In this section we turn to 9 crystals of two elements, whose density of states near the Fermi level, minimum optical phonon frequency and volume per atom were calculated with r2SCAN using the unnamed plane-wave code and are set out in the table below. The mean atomic mass is listed alongside the calculated values, although it follows simply from the composition given by the formula.

```
crystal     structure  DOS within 0.2 eV of the Fermi level (states/eV per atom)  min. optical phonon at Γ (cm⁻¹)  mean atomic mass (u)  volume per atom (Å³)
ScAu2     cubic Laves                                                       1.14                           −59.02                 146.3                19.343
Mn2B           I4/mcm                                                       0.77                           230.24                  40.2                 8.552
YAl3            Fm-3m                                                       0.55                           158.35                  42.5                19.779
Ti3Ru2         I4/mmm                                                       0.46                           137.57                  69.1                14.816
TiSi2            Immm                                                       0.41                           218.41                  34.7                13.928
Al5Cu            P2/m                                                       0.37                            91.74                  33.1                15.115
Be2Si    antifluorite                                                       0.12                           370.40                  15.4                12.287
Be2Ge    antifluorite                                                       0.07                           372.68                  30.2                12.812
In4C3            R-3m                                                       0.03                            65.14                  70.8                16.959
```

The highest minimum optical phonon frequency in the table belongs to Be2Ge and the lowest to ScAu2, the two values being 372.68 cm⁻¹ and −59.02 cm⁻¹. The mean atomic mass and the minimum optical phonon frequency tend to run in opposite directions: where the mean atomic mass is higher, the minimum optical phonon frequency is mostly lower. Compare Mn2B and Al5Cu. Although the mean atomic mass of Mn2B is higher (40.2 u against 33.1 u), its minimum optical phonon frequency (230.24 cm⁻¹) is higher than the 91.74 cm⁻¹ of Al5Cu.

The phonon frequencies are listed in the table below, with imaginary frequencies written as negative numbers by convention, so any negative entry marks a structure that is unstable in this form.